**Band gaps of crystals that contain yttrium**

I run PBE calculations in Quantum ESPRESSO 7.5 for 10 crystals that contain yttrium, and the table shows the resulting band gaps. For the structures, I rely on relaxations done with PBEsol before the present calculations. Unlike the other columns, the mean atomic mass follows directly from the formula.

| crystal | structure | band gap (eV) | mean atomic mass (u) |
|---|---|---|---|
| YTaZnRe | F-43m | 0.0 | 130.4 |
| YSc3Al3N7 | R3m | 0.3 | 28.8 |
| Y4AlN5 | R-3m | 0.3 | 45.3 |
| YSc2Al2N5 | Immm | 0.6 | 30.3 |
| YAl2N3 | P-3m1 | 0.6 | 30.8 |
| YIn3N4 | C2/m | 0.6 | 61.2 |
| LaYO3 | P-3m1 | 4.0 | 55.2 |
| YTaO4 | P2/c | 4.1 | 55.6 |
| Y2O3 | Pbcn | 4.4 | 45.2 |
| Y2Si2O7 | P2_1/c | 5.1 | 31.5 |

YTaZnRe has the smallest band gap, 0.0 eV, and Y2Si2O7 the largest, 5.1 eV. Sorting by mean atomic mass does not bring the band gap into any clear order in this set. Averaged over the crystals that contain oxygen, 4 in all, the band gap is 4.4 eV. For the rest it is 0.4 eV.